Calculated effective hole mass and band gap of crystals of space group R-3m

I calculated the effective hole mass and band gap of 7 crystals of space group R-3m with LDA, running CP2K, and set out the values in the table below. The atomic positions and cell shapes are those obtained by an earlier relaxation with r2SCAN. I have included the mean atomic mass for reference. It is taken from the formula, not computed.

\begin{tabular}{lrrr}
\hline
crystal & hole mass (mₑ) & mean atomic mass (u) & band gap (eV) \\
\hline
Zn2AlGa3O8 & 2.021 & 35.4 & 2.761 \\
Mg4Zn3O7 & 1.160 & 29.0 & 2.279 \\
Sc3Zn2AlO8 & 0.972 & 30.0 & 3.125 \\
Al2CdSO3 & 0.970 & 35.2 & 1.536 \\
ZrTiO4 & 0.727 & 33.8 & 1.671 \\
Sc5Al3N8 & 0.441 & 26.1 & 0.300 \\
Sc4InN5 & 0.383 & 36.5 & 0.364 \\
\hline
\end{tabular}

By and large, band gap and effective hole mass move in the same direction in this table. Consider Sc3Zn2AlO8 and Zn2AlGa3O8. The band gap is 3.125 eV for Sc3Zn2AlO8 and 2.761 eV for Zn2AlGa3O8, so Sc3Zn2AlO8 has the larger band gap. Its effective hole mass, however, is smaller: 0.972 mₑ, as against 2.021 mₑ. The band gap ranges from 0.300 eV for Sc5Al3N8 to 3.125 eV for Sc3Zn2AlO8.